The table lists bulk modulus and Poisson's ratio for 13 crystals of space group Immm that contain silicon, calculated with MACE-MPA-0 in MACE 0.3.16. The mean atomic mass follows directly from the composition and was not calculated.

```
crystal,mean atomic mass (u),bulk modulus (GPa),Poisson's ratio
TiSi2GeO8,25.4,242.4,0.2281
Si3SnO8,27.6,248.1,0.2480
Hf2AlSi2,88.0,144.1,0.2490
Si2GeSnO8,31.3,233.0,0.2519
HfSi2GeO8,36.3,236.9,0.2527
HfSi2SnO8,40.1,226.1,0.2618
Nb2CuSi2,61.1,217.2,0.2917
SiSn3O8,42.7,188.4,0.2929
TiTaSi2,71.2,164.6,0.3247
Co4NiSi10,38.4,192.1,0.3362
Co2Ni3Si10,38.3,186.6,0.3465
CoRu2Si6,47.7,175.6,0.3478
CoPd2Si6,48.9,143.7,0.4364
```

The Poisson's ratio is highest for CoPd2Si6, at 0.4364, and lowest for TiSi2GeO8, at 0.2281. The bulk modulus and the Poisson's ratio tend to move in opposite directions: a higher bulk modulus mostly comes with a lower Poisson's ratio. The trend fails for Co4NiSi10 against Hf2AlSi2. Bulk modulus: 192.1 GPa and 144.1 GPa. Poisson's ratio: 0.3362 and 0.2490. So Co4NiSi10 has the higher bulk modulus, yet its Poisson's ratio is higher.